## Table of density and Debye temperature for crystals that contain indium

The table lists the density and Debye temperature of 12 crystals that contain indium, calculated with MACE-MPA-0 in MACE.

| crystal | density (g/cm³) | elastic Debye temperature (K) |
|---|---|---|
| AlIn3As3N (P3m1) | 5.3 | 257.1 |
| ScInN2 (C2/m) | 6.4 | 580.8 |
| GaIn2Sb3 (Cm) | 5.4 | 197.0 |
| InCoNi2Sb (P3m1) | 8.7 | 322.4 |
| ScGa2InO6 (Imm2) | 5.6 | 525.6 |
| ScIn3O6 (Pc) | 6.4 | 470.6 |
| InCu7O4 (C2/m) | 6.0 | 161.2 |
| GaIn3P4 (P-43m) | 4.4 | 301.8 |
| InBi (zinc blende) | 6.9 | 132.7 |
| Zr2InN3 (Immm) | 7.5 | 458.9 |
| In3Pd8Sb (P-6m2) | 10.5 | 188.1 |
| In4Sb3P (P-43m) | 5.3 | 190.1 |

Highest value of Debye temperature: ScInN2, 580.8 K. Lowest value: InBi, 132.7 K. No clear connection between the Debye temperature and the density can be seen here. For the 3 crystals that contain scandium, the Debye temperature averages 525.7 K, compared with 245.5 K for all others. The Debye temperature is almost equal for In3Pd8Sb and In4Sb3P, at 188.1 K and 190.1 K. Their density differs clearly: 10.5 g/cm³ against 5.3 g/cm³.